Let me start with what is in the table: 7 crystals of three elements and their density, formation energy and volume per atom, each value from a Quantum ESPRESSO 7.5 calculation with PBE.

| crystal | structure | density (g/cm³) | formation energy (eV/atom) | volume per atom (Å³) |
|---|---|---|---|---|
| TaWN2 | P-6m2 | 15.35 | -0.5953 | 10.620 |
| ZrTa3C4 | Pmmm | 12.22 | -0.7399 | 11.586 |
| PtWO4 | P2/c | 10.08 | -1.2428 | 12.158 |
| ZrSiC2 | Pmc2_1 | 4.57 | -0.1332 | 13.010 |
| Hf2VRe3 | P6_3/mmc | 15.68 | -0.4190 | 17.056 |
| TaPtGe | P4/nmm | 14.30 | -0.3086 | 17.364 |
| AlGaBi2 | P3m1 | 6.40 | 0.0507 | 33.391 |

If we look down the volume per atom column, AlGaBi2 has the largest volume per atom, 33.391 Å³, while TaWN2 has the smallest volume per atom, 10.620 Å³. There's a trend here: go to a higher formation energy and the volume per atom tends to be larger too. Take TaWN2 and PtWO4, though. The formation energy of TaWN2 is higher, -0.5953 eV/atom to -1.2428 eV/atom, but its volume per atom, at 10.620 Å³, is smaller than the 12.158 Å³ of PtWO4. Measured volumes are usually a little smaller than those from PBE, so its densities are slightly too low.